# The distance to the site's neighbours, substitution energy, maximum gap near the Fermi level and change in volume per atom of point defects in crystals that contain platinum

Collected here are the distance to the site's neighbours, substitution energy, maximum gap near the Fermi level and change in volume per atom of 6 point defects in crystals that contain platinum, as obtained from r2SCAN+rVV10 calculations in the unnamed plane-wave code.

```json
[
  {"crystal": "Pt2Bi2O7", "crystal structure": "Fd-3m", "defect": "Al-doped, cell of 44 atoms", "mean distance to neighbours (Å)": 1.9510, "substitution energy (eV)": -6.03, "max. gap near the Fermi level (eV)": 1.03, "change in volume (%)": -1.451},
  {"crystal": "Nb2FePtSn2", "crystal structure": "I-42d", "defect": "P-doped, cell of 24 atoms", "mean distance to neighbours (Å)": 2.7717, "substitution energy (eV)": 0.26, "max. gap near the Fermi level (eV)": 0.69, "change in volume (%)": -1.900},
  {"crystal": "HfPtSn2S8", "crystal structure": "P3m1", "defect": "Se-doped, cell of 36 atoms", "mean distance to neighbours (Å)": 2.6671, "substitution energy (eV)": 0.31, "max. gap near the Fermi level (eV)": 1.03, "change in volume (%)": 0.688},
  {"crystal": "PtS", "crystal structure": "P4_2/m", "defect": "Cu-doped, cell of 32 atoms", "mean distance to neighbours (Å)": 2.3378, "substitution energy (eV)": 0.74, "max. gap near the Fermi level (eV)": 0.24, "change in volume (%)": -0.040},
  {"crystal": "Hf2PtS6", "crystal structure": "P-3m1", "defect": "P-doped, cell of 36 atoms", "mean distance to neighbours (Å)": 2.5425, "substitution energy (eV)": 2.96, "max. gap near the Fermi level (eV)": 0.62, "change in volume (%)": -1.581},
  {"crystal": "Pt2Sn3S10", "crystal structure": "C2/m", "defect": "Cl-doped, cell of 45 atoms", "mean distance to neighbours (Å)": 2.7408, "substitution energy (eV)": 0.12, "max. gap near the Fermi level (eV)": 1.42, "change in volume (%)": -0.377}
]
```

Among these crystals, the highest substitution energy belongs to P-doped Hf2PtS6 (2.96 eV) and the lowest substitution energy to Al-doped Pt2Bi2O7 (-6.03 eV). A tendency can be seen for the maximum gap near the Fermi level to be smaller in crystals whose substitution energy is higher. Se-doped HfPtSn2S8 and P-doped Nb2FePtSn2 run against this tendency: the substitution energy of Se-doped HfPtSn2S8 is higher (0.31 eV against 0.26 eV), yet its maximum gap near the Fermi level is larger (1.03 eV against 0.69 eV). All defects considered here are neutral. Their energies refer to atoms exchanged with the pure elements.